Computed minimum direct gap, electron affinity and ionisation energy across films with (11-20) faces

The table below lists the minimum direct gap, electron affinity and ionisation energy of 8 films with (11-20) faces, all calculated with optB86b-vdW in VASP. All calculations start from structures relaxed earlier with PBE.

```
crystal	crystal structure	film	minimum direct gap (eV)	electron affinity (eV)	ionisation energy (eV)
Si2GeC(11-20)	P3m1	3.5 Å	0.15	4.50	4.65
Al2InN3(11-20)	P3m1	9.8 Å	1.10	4.31	5.41
ScAlAs2(11-20)	R-3m	7.6 Å	0.28	4.30	4.46
CdSnTe2(11-20)	R-3m	4.4 Å	1.30	4.25	5.07
ZnBeO2(11-20)	P3m1	5.9 Å	2.52	3.81	6.33
Pb5TeS4(11-20)	R-3m	8.6 Å	1.28	3.60	4.85
AlBN2(11-20)	P3m1	8.6 Å	2.60	2.73	5.33
La2SO2(11-20)	P-3m1	4.1 Å	2.79	2.15	4.77
```

There is a general tendency for a larger minimum direct gap to come with a smaller electron affinity, with some exceptions. Compare Al2InN3(11-20) with ScAlAs2(11-20): the minimum direct gap is larger for Al2InN3(11-20) (1.10 eV against 0.28 eV), while the electron affinity is larger (4.31 eV against 4.30 eV). The largest electron affinity belongs to Si2GeC(11-20) and the smallest electron affinity to La2SO2(11-20), with 4.50 eV and 2.15 eV respectively.